We calculated the Fermi velocity and density of states near the Fermi level of 12 crystals of two elements with LDA, using FLEUR, and collected the results in the table below. All structures had been relaxed with PBE before these calculations. Unlike the other columns, the mean atomic mass needs no calculation. The formula gives it.

```
crystal     structure  mean Fermi velocity (×10⁵ m/s)  mean atomic mass (u)  DOS within 0.2 eV of the Fermi level (states/eV per atom)
V2Ni     antifluorite                             2.3                  53.5                                                       1.92
FeAg3      Cu3Au type                             1.8                  94.9                                                       1.88
Co2Rh            Immm                             2.6                  73.6                                                       1.72
FeCo2       CdI2 type                             2.7                  57.9                                                       1.26
TaCo3      Cu3Au type                             2.4                  89.4                                                       1.07
TlBi2          P6/mmm                            10.1                 207.4                                                       0.51
Al2Mo          P4/mmm                             4.2                  50.0                                                       0.51
InTe        rock salt                             9.4                 121.2                                                       0.50
HfSi             Cmmm                             4.9                 103.3                                                       0.47
HfAl3          I4/mmm                             6.3                  64.9                                                       0.33
Al2Au    antifluorite                            10.8                  83.6                                                       0.31
ZrGa3          I4/mmm                             7.2                  75.1                                                       0.29
```

Ordering the crystals by rising Fermi velocity puts them roughly in order of falling density of states near the Fermi level. Compare TlBi2 and HfAl3. The Fermi velocity is 10.1 ×10⁵ m/s for TlBi2 and 6.3 ×10⁵ m/s for HfAl3, so TlBi2 has the higher Fermi velocity. Still, its density of states near the Fermi level of 0.51 states/eV per atom is higher than the 0.33 states/eV per atom of HfAl3.

Of all entries, V2Ni has the highest density of states near the Fermi level (1.92 states/eV per atom) and ZrGa3 the lowest density of states near the Fermi level (0.29 states/eV per atom). In the table, 3 crystals contain aluminium. Their mean density of states near the Fermi level is 0.38 states/eV per atom, compared with 1.07 states/eV per atom for the rest.